## Table of gap between filled and empty levels and maximum atomic spin moment: phosphorus-doped crystals

We calculated the gap between filled and empty levels and maximum atomic spin moment of 9 phosphorus-doped crystals with PBEsol in VASP 6.6.1 and give the results in the table.

| crystal | crystal structure | defect | gap between filled and empty levels (eV) | max. spin moment of an atom (μB) |
|---|---|---|---|---|
| SiGeO4 | P2_1 | P-doped, cell of 24 atoms | 1.222 | 0.374 |
| KSrCO3F | P-6m2 | P-doped, cell of 42 atoms | 0.671 | 0.340 |
| MgTiO3 | C2/m | P-doped, cell of 30 atoms | 0.043 | 0.327 |
| K2Se | I4/mmm | P-doped, +1.5% biaxial strain in the (001) plane, cell of 24 atoms | 0.173 | 0.313 |
| La5YO9 | Cm | P-doped, cell of 30 atoms | 0.194 | 0.291 |
| MoBi6O12 | R-3 | P-doped, cell of 38 atoms | 0.400 | 0.272 |
| NaS | P6_3/mmc | P-doped, +1% biaxial strain in the (0001) plane, cell of 32 atoms | 0.000 | 0.242 |
| CaTe2 | Pa-3 | P-doped, cell of 24 atoms | 0.000 | 0.216 |
| GaAgO2 | Pna2_1 | P-doped, cell of 32 atoms | 0.000 | 0.161 |

In most cases a crystal whose maximum atomic spin moment is larger than another's also has a gap between filled and empty levels that is larger. This does not hold for P-doped MgTiO3 against P-doped MoBi6O12. With 0.327 μB its maximum atomic spin moment is larger than the 0.272 μB of P-doped MoBi6O12, but its gap between filled and empty levels is smaller: 0.043 eV compared with 0.400 eV.